# Sheets that contain oxygen and their calculated work function and layer spacing

Listed here are 6 sheets that contain oxygen with their work function and layer spacing, calculated at the r2SCAN+D3(BJ) level using VASP.

| crystal | form | work function (eV) | layer spacing (Å) |
|---|---|---|---|
| CoO2 | 2 layers | 8.084 | 4.341 |
| CuO2 | 2 layers | 7.864 | 3.961 |
| IrO2 | turned 180°, O over O | 6.720 | 4.645 |
| TiClO | 2 layers | 5.147 | 7.573 |
| TiBrO | 2 layers | 4.833 | 7.934 |
| In2O | parallel, In over a deeper In | 4.268 | 6.842 |

A larger work function usually goes with a smaller layer spacing in this table. Compared with CuO2, CoO2 has a larger work function, 8.084 eV against 7.864 eV. Its layer spacing, however, is larger: 4.341 Å for CoO2 and 3.961 Å for CuO2. Of the crystals in the table, CoO2 has the largest work function (8.084 eV) and In2O the smallest (4.268 eV).